Calculated volume per atom and density of crystals of three elements

Values of volume per atom and density are given for 11 crystals of three elements. They were obtained from PBE calculations run in SIESTA 5.4.2. The mean atomic mass is fixed by the formula and does not depend on the calculations.

```
crystal    structure  volume per atom (Å³)  mean atomic mass (u)  density (g/cm³)
Ni3Sn2Sb2       C2/m                  19.0                    94             8.21
CaWO4       I4_1/amd                  15.6                    48             5.09
NiPdGe        P4/nmm                  14.0                    79             9.37
HfSiO4          C2/m                  11.5                    45             6.51
CuPbO2        P4/mmm                  14.2                    76             8.86
TaVO5           Cmmm                  17.5                    45             4.23
Sr2CuS3          P-6                  31.0                    56             2.99
Ca6GaAu         C2/m                  32.8                    63             3.21
Ni2HgSe3       P-3m1                  19.3                    92             7.96
NaYSe2          R-3m                  26.1                    67             4.29
Na3AsTe4     P-42_1c                  31.2                    82             4.35
```

Ca6GaAu has the largest volume per atom in the table, 32.8 Å³. The smallest is that of HfSiO4, 11.5 Å³. A higher density mostly goes with a smaller volume per atom in these crystals. An exception is Ni3Sn2Sb2: its density is higher than that of CaWO4 (8.21 g/cm³ against 5.09 g/cm³), yet its volume per atom is larger (19.0 Å³ against 15.6 Å³). The crystal Ni3Sn2Sb2 has the larger volume per atom, yet it is the denser of the two. This follows from the heavier atoms of Ni3Sn2Sb2: their mean mass is 94 u, against 48 u for CaWO4. The 4 crystals that contain oxygen have a mean volume per atom of 14.7 Å³, the remaining ones 24.8 Å³.